## Overview of distance to the site's neighbours and change in volume per atom in point defects in crystals that contain platinum

The values of distance to the site's neighbours and change in volume per atom shown here for 8 point defects in crystals that contain platinum come from PET-OMat-S calculations carried out in UPET.

| crystal | crystal structure | defect | mean distance to neighbours (Å) | change in volume (%) |
|---|---|---|---|---|
| PdPtSi2 | Pmn2_1 | 25% Co | 2.60 | -2.805 |
| Fe4PdPt3 | Cmmm | 16.7% Ni | 2.64 | -2.295 |
| PdPtSiGe | Pmn2_1 | 25% Ga | 2.70 | -0.420 |
| PdPtTe2 | Pm | 25% Al | 2.73 | 0.987 |
| Ni7Pt | C2/m | 3.57% Pd | 2.59 | 1.256 |
| Ni3Pt4 | Cm | 16.7% Ag | 2.74 | 3.275 |
| Al4NiPt2Ir | Pmm2 | 25% Cd | 3.06 | 8.683 |
| NiPd2PtSi4 | P4mm | 25% Sb, −2.4% biaxial strain in the (001) plane | 3.00 | 14.313 |

Crystals with a larger distance to the site's neighbours mostly show a larger change in volume per atom as well, with some exceptions. One exception is Fe4PdPt3 with 16.7% Ni against Ni7Pt with 3.57% Pd: Fe4PdPt3 with 16.7% Ni has the larger distance to the site's neighbours (2.64 Å against 2.59 Å), yet its change in volume per atom is smaller, at -2.295 % compared with 1.256 %. Averaged over the 4 entries that contain nickel, the change in volume per atom comes to 6.882 %, against -1.133 % for the remaining crystals.